**Effective electron mass, minimum direct gap and formation energy across crystals of space group Cm that contain fluorine**

Below are effective electron mass, minimum direct gap and formation energy of 8 crystals of space group Cm that contain fluorine. None of the values is measured. They were computed in VASP 6.6.1 with PBE. Mean atomic mass comes from the chemical formula, not from the calculations.

| crystal | electron mass (mₑ) | minimum direct gap (eV) | mean atomic mass (u) | formation energy (eV/atom) |
|---|---|---|---|---|
| Al4As3F3 | 0.196 | 1.9 | 39 | -1.543 |
| InTlBi2F8 | 0.863 | 3.6 | 74 | -2.188 |
| KScHg2F8 | 0.840 | 2.5 | 53 | -2.429 |
| BaMgI2F2 | 0.527 | 2.7 | 76 | -2.565 |
| KScCd2F8 | 0.694 | 3.6 | 38 | -2.763 |
| BaMgBr2F2 | 0.482 | 4.2 | 60 | -2.798 |
| KScZn2F8 | 0.632 | 4.5 | 31 | -2.844 |
| BaMgCl2F2 | 1.046 | 5.3 | 45 | -2.955 |

- At the top of the minimum direct gap range is BaMgCl2F2, with 5.3 eV. At the bottom is Al4As3F3, with 1.9 eV.
- The minimum direct gap and the formation energy tend to move in opposite directions. Crystals with a larger minimum direct gap mostly have a lower formation energy.
- Compare InTlBi2F8 with BaMgI2F2. The minimum direct gap of InTlBi2F8 is larger, at 3.6 eV against 2.7 eV. The formation energy of InTlBi2F8 is higher, at -2.188 eV/atom against -2.565 eV/atom. This breaks the trend.
- One element steps down its group in the series KScZn2F8 4.5 eV, KScCd2F8 3.6 eV, KScHg2F8 2.5 eV. Each step lowers the minimum direct gap.